### Computed transverse speed of sound and longitudinal speed of sound of crystals that contain oxygen

For 17 crystals that contain oxygen, the transverse speed of sound and longitudinal speed of sound given here come from PBEsol calculations run in Quantum ESPRESSO.

```json
[
  {"crystal": "ZrSnO3", "structure": "cubic perovskite", "transverse speed of sound (km/s)": 3.6, "longitudinal speed of sound (km/s)": 6.708},
  {"crystal": "LiTaO3", "structure": "P6_322", "transverse speed of sound (km/s)": 3.8, "longitudinal speed of sound (km/s)": 6.605},
  {"crystal": "ZrHfSiGeO8", "structure": "I-4m2", "transverse speed of sound (km/s)": 4.0, "longitudinal speed of sound (km/s)": 7.533},
  {"crystal": "Ta2AlRhO8", "structure": "Imm2", "transverse speed of sound (km/s)": 3.6, "longitudinal speed of sound (km/s)": 6.851},
  {"crystal": "LiAlO2", "structure": "I4_1/amd", "transverse speed of sound (km/s)": 6.2, "longitudinal speed of sound (km/s)": 9.822},
  {"crystal": "SnSO", "structure": "Imma", "transverse speed of sound (km/s)": 2.7, "longitudinal speed of sound (km/s)": 4.752},
  {"crystal": "InHO2", "structure": "Pmn2_1", "transverse speed of sound (km/s)": 3.3, "longitudinal speed of sound (km/s)": 6.027},
  {"crystal": "SrZrO3", "structure": "Pnma", "transverse speed of sound (km/s)": 4.0, "longitudinal speed of sound (km/s)": 7.052},
  {"crystal": "Li2SnO3", "structure": "Cmc2_1", "transverse speed of sound (km/s)": 2.6, "longitudinal speed of sound (km/s)": 4.803},
  {"crystal": "YScTa2O8", "structure": "P2", "transverse speed of sound (km/s)": 2.6, "longitudinal speed of sound (km/s)": 5.261},
  {"crystal": "Na2TaNbO6", "structure": "R3", "transverse speed of sound (km/s)": 3.4, "longitudinal speed of sound (km/s)": 6.139},
  {"crystal": "GaInAg2O4", "structure": "P2/m", "transverse speed of sound (km/s)": 2.3, "longitudinal speed of sound (km/s)": 5.098},
  {"crystal": "Li6BrClO2", "structure": "P4/mmm", "transverse speed of sound (km/s)": 3.9, "longitudinal speed of sound (km/s)": 6.352},
  {"crystal": "Sc3AlO", "structure": "Pm-3m", "transverse speed of sound (km/s)": 4.4, "longitudinal speed of sound (km/s)": 7.544},
  {"crystal": "Ga3As2PO12", "structure": "C2", "transverse speed of sound (km/s)": 2.4, "longitudinal speed of sound (km/s)": 4.064},
  {"crystal": "Ba2ScTaO6", "structure": "Fm-3m", "transverse speed of sound (km/s)": 3.8, "longitudinal speed of sound (km/s)": 6.444},
  {"crystal": "La2O3", "structure": "R-3", "transverse speed of sound (km/s)": 2.8, "longitudinal speed of sound (km/s)": 5.137}
]
```

The transverse speed of sound of LiAlO2, 6.2 km/s, is the highest transverse speed of sound listed, while that of GaInAg2O4, 2.3 km/s, is the lowest transverse speed of sound. In general, the longitudinal speed of sound is higher where the transverse speed of sound is higher. The tendency does not hold for Li6BrClO2 and Ta2AlRhO8. With a higher transverse speed of sound (3.9 km/s against 3.6 km/s), Li6BrClO2 still has a lower longitudinal speed of sound (6.352 km/s against 6.851 km/s). For the 3 crystals that contain aluminium, the mean transverse speed of sound comes to 4.7 km/s, while the other crystals give 3.2 km/s.